# Results for films with (110) faces that contain arsenic: electron affinity and ionisation energy

We calculated the electron affinity and ionisation energy of 9 films with (110) faces that contain arsenic with HSE06@PBE, using GPAW, and collect the results here. The structures used here come from an earlier relaxation with PBE.

| crystal | crystal structure | film | electron affinity (eV) | ionisation energy (eV) |
|---|---|---|---|---|
| Na2LiGaAs2(110) | Cmce | 4.6 Å | 2.78 | 4.2 |
| In3SbAs2(110) | – | 13 Å, Sb at the surface | 4.14 | 4.8 |
| Ga3Sb2As(110) | – | 13 Å, As at the surface | 4.05 | 4.9 |
| NaAlAsI(110) | Fmmm | 5.9 Å | 3.48 | 4.9 |
| Ga5Sb3As2(110) | – | 11 Å, As at the surface | 4.06 | 4.9 |
| GaAs(110) | zinc blende | 14.2 Å | 3.95 | 5.3 |
| AlAs(110) | zinc blende | 22.3 Å | 4.09 | 5.7 |
| MgSnAs2(110) | I-42d | 4.3 Å | 3.95 | 5.8 |
| Mg2As2O7(110) | C2/m | 15.5 Å | 4.01 | 9.0 |

Knowing the ionisation energy of a crystal here tells you little about its electron affinity. The electron affinity spans from 2.78 eV for Na2LiGaAs2(110) to 4.14 eV for In3SbAs2(110).